The table that follows gathers 11 crystals that contain sulfur together with their band gaps. The values are not measured but calculated, with MS2 as implemented in GPAW. The geometries come from an earlier relaxation with PBEsol. Note that only the mean atomic mass is not calculated here: it is determined by the formula.

| crystal | structure | band gap (eV) | mean atomic mass (u) |
|---|---|---|---|
| LaSc2S4I | P4/mmm | 0.99 | 60.50 |
| MgZn2CdSe2S2 | P3m1 | 1.82 | 61.19 |
| Rb4WS4 | P-43m | 0.00 | 72.66 |
| Cd4SeS3 | P3m1 | 1.12 | 78.10 |
| KYS2 | R-3m | 2.72 | 48.03 |
| AlGaIn2S6 | R3 | 1.49 | 51.87 |
| TaCu3Se2S2 | Cmm2 | 1.80 | 74.21 |
| TiS | NiAs type | 0.00 | 39.96 |
| Cd10TeSe8S | Cm | 0.71 | 95.78 |
| InCuSeS | P3m1 | 0.00 | 72.35 |
| TiPbSO2 | P4mm | 1.08 | 63.83 |

Between band gap and mean atomic mass the table shows no evident connection.